Nitrogen-doped crystals and their calculated substitution energy and change in volume per atom

All substitution energy and change in volume per atom values for the 10 nitrogen-doped crystals below were calculated in SevenNet 0.13.0 at the SevenNet-0+D3(BJ) level.

```json
[
  {"crystal": "HfSn3O8", "crystal structure": "C2/m", "defect": "N-doped, cell of 24 atoms", "substitution energy (eV)": 4.472, "change in volume (%)": 1.126},
  {"crystal": "YPO4", "crystal structure": "I4_1/amd", "defect": "N-doped, cell of 36 atoms", "substitution energy (eV)": 5.136, "change in volume (%)": 0.673},
  {"crystal": "ScTa2AlO8", "crystal structure": "Imm2", "defect": "N-doped, cell of 36 atoms", "substitution energy (eV)": 5.060, "change in volume (%)": 0.672},
  {"crystal": "TaNbO5", "crystal structure": "Pm", "defect": "N-doped, cell of 28 atoms", "substitution energy (eV)": 4.891, "change in volume (%)": 0.634},
  {"crystal": "TiSi2O6", "crystal structure": "C2", "defect": "N-doped, cell of 36 atoms", "substitution energy (eV)": 4.972, "change in volume (%)": 0.612},
  {"crystal": "Y4ZnP4O", "crystal structure": "P-43m", "defect": "N-doped, cell of 40 atoms", "substitution energy (eV)": 3.908, "change in volume (%)": 0.489},
  {"crystal": "HfZn2O4", "crystal structure": "spinel", "defect": "N-doped, cell of 28 atoms", "substitution energy (eV)": 4.445, "change in volume (%)": 0.335},
  {"crystal": "Mg2Zn3O5", "crystal structure": "C2/m", "defect": "N-doped, cell of 30 atoms", "substitution energy (eV)": 4.095, "change in volume (%)": 0.129},
  {"crystal": "TiSnSeS3", "crystal structure": "P3m1", "defect": "N-doped, +1.6% biaxial strain in the (0001) plane, cell of 24 atoms", "substitution energy (eV)": 2.287, "change in volume (%)": -0.674},
  {"crystal": "HgO", "crystal structure": "Pnma", "defect": "N-doped, cell of 32 atoms", "substitution energy (eV)": 3.274, "change in volume (%)": -1.766}
]
```

Among the entries, N-doped HfSn3O8 has the largest change in volume per atom at 1.126 %, while N-doped HgO has the smallest, at -1.766 %. There is a general tendency for the substitution energy to be higher in crystals whose change in volume per atom is larger. The tendency does not hold for every pair. N-doped HfSn3O8 has the larger change in volume per atom (1.126 % against 0.672 % for N-doped ScTa2AlO8), yet its substitution energy of 4.472 eV is lower than that of N-doped ScTa2AlO8, at 5.060 eV.